The table lists bulk modulus, Poisson's ratio, maximum zone-centre phonon frequency without LO shift and Young's modulus for 10 crystals of space group P-6m2 that contain nitrogen. I calculated every value with PET-OMAD-S, running UPET.

```
crystal   bulk modulus (GPa)  Poisson's ratio  max. phonon at Γ, no LO shift (cm⁻¹)  Young's modulus (GPa)
Ta3MoN4                  326           0.2544                                   590                 479.60
VMo3N4                   331           0.2930                                   600                 411.37
Zr3WN4                   257           0.2701                                   626                 354.89
TaMo2CN2                 338           0.2555                                   655                 495.53
ZrHfTiN3                 243           0.2541                                   666                 357.93
Sc7GaN8                  165           0.3041                                   675                 194.22
TaW2CN2                  360           0.2587                                   685                 521.74
Y5GaN6                   133           0.3524                                   712                 117.77
Y7GaN8                   133           0.3460                                   718                 123.02
Sc5AlN6                  169           0.3010                                   758                 201.53
```

There is a tendency for a higher Poisson's ratio to come with a lower Young's modulus. TaW2CN2 and ZrHfTiN3 go the other way. The Poisson's ratio is 0.2587 for TaW2CN2 and 0.2541 for ZrHfTiN3, so higher for TaW2CN2, but the Young's modulus of TaW2CN2 is higher, 521.74 GPa against 357.93 GPa.